Summary of mean nearest-neighbour distance, formation energy and density for crystals that contain niobium

For 9 crystals that contain niobium, the mean nearest-neighbour distance, formation energy and density were calculated in GPAW 26.7.0 with r2SCAN, and the table collects the results.

| crystal | structure | mean nearest-neighbour distance (Å) | formation energy (eV/atom) | density (g/cm³) |
|---|---|---|---|---|
| Ta3Nb4W | Pmmm | 2.82 | -0.001 | 12.84 |
| Hf4Nb2CN5 | P-3m1 | 2.23 | -1.508 | 11.89 |
| TaNb2CN2 | P-3m1 | 2.18 | -0.958 | 10.33 |
| NbMo3 | P4/mmm | 2.76 | -0.091 | 9.77 |
| TiTaNbC3 | Pm | 2.19 | -0.865 | 9.12 |
| NbN | rock salt | 2.20 | -1.114 | 8.29 |
| NbGe2Sb | R3m | 2.65 | 0.129 | 7.22 |
| Hf2TiNbSi8 | Pmm2 | 2.53 | -0.506 | 6.48 |
| NbO2 | rutile | 2.00 | -2.767 | 5.91 |

On the whole, the mean nearest-neighbour distance rose with the formation energy, though not in every case. A counterexample was TaNb2CN2 compared with Hf4Nb2CN5. Its formation energy of -0.958 eV/atom exceeded the -1.508 eV/atom of Hf4Nb2CN5, but its mean nearest-neighbour distance of 2.18 Å was smaller than the 2.23 Å of Hf4Nb2CN5. Of all entries, the formation energy was highest for NbGe2Sb (0.129 eV/atom) and lowest for NbO2 (-2.767 eV/atom).